# Calculated surface energy, mean nearest-neighbour distance and work function for films with (10-10) faces

This update covers 6 films with (10-10) faces, with the surface energy, mean nearest-neighbour distance and work function of each calculated with r2SCAN+D3(BJ)-ATM in the unnamed code.

| crystal | crystal structure | film | surface energy (J/m²) | mean nearest-neighbour distance (Å) | work function (eV) |
|---|---|---|---|---|---|
| NbS(10-10) | NiAs type | 16.9 Å | 1.1 | 2.46 | 4.07 |
| CuPd3Sn4(10-10) | P-3m1 | 7.1 Å | 1.2 | 2.62 | 4.23 |
| Al3Pt2(10-10) | P-3m1 | 10.9 Å | 2.3 | 2.47 | 4.77 |
| MoN(10-10) | P6_3/mmc | 9.8 Å | 2.4 | 2.12 | 4.80 |
| Ru2B3(10-10) | P6_3/mmc | 7.5 Å | 2.9 | 1.99 | 5.03 |
| Ir3W(10-10) | P6_3/mmc | 14.3 Å | 3.5 | 2.68 | 5.08 |

Sorted by surface energy, the crystals come out in exactly the same order as when sorted by work function. Of the crystals in the table, Ir3W(10-10) has the largest work function, at 5.08 eV, and NbS(10-10) the smallest, at 4.07 eV.